## A table of minimum direct gap and effective electron mass for crystals that contain oxygen

For 10 crystals that contain oxygen, the minimum direct gap and effective electron mass were calculated with GLLB-SC in GPAW, and the results are collected below. The crystal structures had been relaxed beforehand with a different method, r2SCAN.

```
crystal,structure,minimum direct gap (eV),electron mass (mₑ)
CaSnO3,cubic perovskite,4.9,0.273
SiSn3O8,C2/m,3.5,0.288
SnPbO3,cubic perovskite,4.6,0.302
Sr2AlSbO6,Fm-3m,4.9,0.371
Si3SnO8,Cmmm,6.2,0.411
Si3GeO8,Pmmm,6.6,0.484
BaZr2PbO6,P4/mmm,6.1,0.794
ZrO2,P4_2/nmc,7.3,1.042
Zr3SiO8,P-43m,7.0,3.452
Hf3TiO8,I-42m,5.8,3.807
```

Crystals with a larger effective electron mass tend to have a larger minimum direct gap as well. Not every pair fits, however. Compared with Si3GeO8, Hf3TiO8 has the larger effective electron mass, 3.807 mₑ against 0.484 mₑ, and still its minimum direct gap of 5.8 eV is smaller than the 6.6 eV of Si3GeO8.